Iodine-doped crystals: maximum gap near the Fermi level and substitution energy

For 12 iodine-doped crystals we have calculated the maximum gap near the Fermi level and substitution energy with r2SCAN, and the runs were done in VASP. The results are tabulated below.

| crystal | crystal structure | defect | max. gap near the Fermi level (eV) | substitution energy (eV) |
|---|---|---|---|---|
| Mo3Te4 | R-3 | I-doped, cell of 28 atoms | 0.9 | -0.372 |
| Sb4Te4SeS | P1 | I-doped, cell of 30 atoms | 0.7 | 0.109 |
| GeSb2Te4 | R3m | I-doped, cell of 28 atoms | 0.3 | 0.302 |
| CdHgS2 | R3m | I-doped, cell of 28 atoms | 0.6 | 0.502 |
| Cs2AgBiBr6 | Fm-3m | I-doped, cell of 30 atoms | 1.5 | 0.518 |
| BaBr2 | Pnma | I-doped, cell of 24 atoms | 4.5 | 0.590 |
| Cu3AsS4 | Pmn2_1 | I-doped, cell of 32 atoms | 1.1 | 1.198 |
| Cd8Se3S5 | P3m1 | I-doped, cell of 48 atoms | 1.0 | 1.244 |
| Sc2SeO2 | I4/mmm | I-doped, cell of 25 atoms | 1.6 | 1.319 |
| Ac2BrClO2 | P4mm | I-doped, cell of 24 atoms | 4.7 | 1.380 |
| BaScCuSe3 | Cmcm | I-doped, cell of 36 atoms | 1.0 | 1.758 |
| MgSe | wurtzite | I-doped, cell of 72 atoms | 3.3 | 2.749 |

- The substitution energy is highest for I-doped MgSe (2.749 eV) and lowest for I-doped Mo3Te4 (-0.372 eV).
- By and large, the substitution energy rises with the maximum gap near the Fermi level. Crystals whose maximum gap near the Fermi level is larger tend to have a substitution energy that is higher.
- I-doped BaBr2 goes against this: its maximum gap near the Fermi level is larger than that of I-doped BaScCuSe3 (4.5 eV against 1.0 eV), yet its substitution energy is lower (0.590 eV against 1.758 eV).
- Mean substitution energy: 0.013 eV for the 3 crystals that contain tellurium, 1.251 eV for all the others.

Neutral defects throughout. The energies assume atoms are exchanged with the pure elements.